**Calculated minimum direct gap, birefringence and electronic permittivity of crystals of three elements**

We calculated the minimum direct gap, birefringence and electronic permittivity of 10 crystals of three elements with r2SCAN, using the unnamed plane-wave code, and the results are listed below. We did not relax the structures with the same method. They had already been relaxed with PBE.

| crystal | structure | minimum direct gap (eV) | birefringence, extraordinary less ordinary index | electronic relative permittivity |
|---|---|---|---|---|
| ZnRh2O4 | spinel | 1.33 | 0.000 | 7.313 |
| MgRh2O4 | spinel | 1.55 | 0.000 | 6.141 |
| ScGa2N3 | P6_3mc | 2.47 | −0.023 | 5.948 |
| Ga2CdS4 | I-4 | 2.57 | 0.003 | 5.382 |
| ScAlN2 | P3m1 | 3.27 | −0.022 | 5.314 |
| AlGa2N3 | P6_3mc | 2.77 | 0.031 | 5.066 |
| GaAlN2 | P3m1 | 2.88 | 0.032 | 4.849 |
| AlBN2 | P3m1 | 5.01 | −0.007 | 4.553 |
| Si3Ge3N8 | P-6 | 3.48 | 0.021 | 4.449 |
| LiAgF2 | R-3m | 3.49 | −0.223 | 3.516 |

If you compare pairs of crystals, the one with the higher electronic permittivity mostly has the smaller minimum direct gap. Not every pair follows this. For ScAlN2 the electronic permittivity is 5.314 and the minimum direct gap is 3.27 eV. For AlGa2N3 they are 5.066 and 2.77 eV. So the higher electronic permittivity here comes with the larger minimum direct gap. Among these crystals, ZnRh2O4 has the highest electronic permittivity (7.313) and LiAgF2 the lowest (3.516).